Ionisation energy, band gap and electron affinity of films with (001) faces

Below are calculated values of the ionisation energy, band gap and electron affinity for 14 films with (001) faces. The method throughout was HSE06@PBE, run in GPAW. These runs used structures relaxed previously with PBE.

```
crystal        crystal structure                     film  ionisation energy (eV)  band gap (eV)  electron affinity (eV)
AlPO4(001)                  P2_1                   13.5 Å                     9.2          6.381                    2.85
KClO4(001)                     –    7 Å, O at the surface                     8.8          7.417                    1.41
CsClO4(001)                F-43m                   16.2 Å                     8.4          7.083                    1.29
BiAsO4(001)               I4_1/a                    5.9 Å                     8.3          3.896                    4.40
Al2O3(001)                  C2/m                   11.0 Å                     7.9          4.522                    3.40
K3Ag2F5(001)                   –  14 Å, Ag at the surface                     7.7          3.605                    4.14
Ag2SO4(001)                 Fddd                   15.3 Å                     7.4          2.923                    4.51
KI(001)                rock salt                   10.8 Å                     6.4          4.808                    1.58
MgZnO2(001)             I4_1/amd                    8.6 Å                     6.0          2.948                    3.02
SrLiSbS3(001)             P2_1/c                   12.1 Å                     5.5          2.547                    2.92
Si(001)                  diamond         10.9 Å, H-capped                     5.4          1.837                    3.52
NaBiSe2(001)               Fd-3m                    9.1 Å                     5.2          1.846                    3.37
SiGe4(001)                  C2/m         11.0 Å, H-capped                     5.1          1.831                    3.28
BaSiN2(001)                 Cmce                    3.8 Å                     3.6          2.313                    1.26
```

On the whole, crystals with a larger band gap also have a higher ionisation energy. The tendency is not without exceptions. Compare KI(001) and BiAsO4(001). Although KI(001) has the larger band gap (4.808 eV, with 3.896 eV for BiAsO4(001)), its ionisation energy is lower, at 6.4 eV against 8.3 eV.

Of the crystals listed, 3 contain silicon. Their mean band gap is 1.994 eV, whilst the others come to 4.361 eV. For band gap, the extremes are KClO4(001) at 7.417 eV and SiGe4(001) at 1.831 eV, the former being the largest and the latter the smallest in the set.